## Results for point defects in crystals that contain aluminium: distance to the site's neighbours and change in volume per atom

The table lists the distance to the site's neighbours and change in volume per atom of 6 point defects in crystals that contain aluminium, calculated with PBE+D3(BJ) in VASP.

| crystal | crystal structure | defect | mean distance to neighbours (Å) | change in volume (%) |
|---|---|---|---|---|
| AlSbSe3 | P3m1 | 14.3% Ti | 2.6042 | -1.619 |
| Al2PN | R3m | 25% S | 2.3113 | -1.328 |
| Al2Cu | I4/mmm | Ni-doped, cell of 27 atoms | 2.6258 | -0.481 |
| Al2SeS | R3m | P-doped, cell of 32 atoms | 2.3212 | -0.459 |
| MgAl2SiO6 | P-3m1 | Ga-doped, cell of 40 atoms | 2.0012 | -0.204 |
| AlN | rock salt | O-doped, cell of 32 atoms | 2.0880 | 2.112 |

The change in volume per atom mostly runs against the distance to the site's neighbours. A crystal whose distance to the site's neighbours is larger usually has a smaller change in volume per atom. Ni-doped Al2Cu and AlSbSe3 with 14.3% Ti break the pattern. Ni-doped Al2Cu has the larger distance to the site's neighbours, 2.6258 Å to 2.6042 Å, but its change in volume per atom is larger, -0.481 % to -1.619 %.